We calculated the volume per atom and elastic constant C44 of 9 crystals of two elements with AM05 in Quantum ESPRESSO 7.5, and the results are listed below.

| crystal | structure | volume per atom (Å³) | C44 (GPa) |
|---|---|---|---|
| SrO | rock salt | 16.9 | 54.8 |
| Ir2P | antifluorite | 14.0 | 53.4 |
| SnSe | rock salt | 26.4 | 19.0 |
| ScAs | rock salt | 19.8 | 40.6 |
| AlRu | CsCl type | 13.2 | 142.9 |
| GaAs | zinc blende | 22.8 | 55.2 |
| WO3 | P4/nmm | 14.0 | 58.4 |
| SnTe | rock salt | 31.3 | 17.3 |
| ScS | rock salt | 17.0 | 34.4 |

On the whole, crystals with a larger volume per atom have a lower elastic constant C44, though not every pair follows this. Not all crystals follow this pattern. The volume per atom is larger for GaAs (22.8 Å³) than for Ir2P (14.0 Å³), whereas the elastic constant C44 of GaAs (55.2 GPa) is higher than that of Ir2P (53.4 GPa). Of all the crystals in the table, AlRu has the highest elastic constant C44 at 142.9 GPa, while SnTe has the lowest elastic constant C44 at 17.3 GPa.